# Crystals that contain silicon: mean nearest-neighbour distance, band gap and density

Using PBEsol as implemented in GPAW, the mean nearest-neighbour distance, band gap and density of 10 crystals that contain silicon were calculated. The results are shown below.

| crystal | mean nearest-neighbour distance (Å) | band gap (eV) | density (g/cm³) |
|---|---|---|---|
| TiTaSi2 (P-6m2) | 2.65 | 0.00 | 7.802 |
| Li2CdSi2Sn (R3m) | 2.60 | 0.00 | 4.218 |
| Ta5Si3 (I4/mcm) | 2.55 | 0.00 | 13.103 |
| Si2Ge (I-4m2) | 2.38 | 0.43 | 3.397 |
| Ta3AlSi2C5 (Cm) | 1.97 | 0.00 | 9.735 |
| VMo2SiC4 (P3m1) | 1.96 | 0.00 | 5.679 |
| Si4PbC5 (I-4m2) | 1.94 | 0.80 | 5.400 |
| HfSiGeN4 (Cc) | 1.80 | 1.36 | 6.921 |
| SiGeO4 (P2) | 1.67 | 4.08 | 3.448 |
| Si3C3N8 (Pm) | 1.55 | 2.09 | 3.321 |

Averaged over the 3 crystals that contain germanium, the band gap is 1.96 eV, compared with 0.41 eV for the rest. Crystals with a larger mean nearest-neighbour distance mostly have a smaller band gap. For Si2Ge (mean nearest-neighbour distance 2.38 Å, band gap 0.43 eV) and VMo2SiC4 (mean nearest-neighbour distance 1.96 Å, band gap 0.00 eV), the tendency fails: the larger mean nearest-neighbour distance belongs to Si2Ge, yet its band gap is larger.

Some of the crystals here exist only on paper, and calculations of this kind cannot show whether all of them can be made.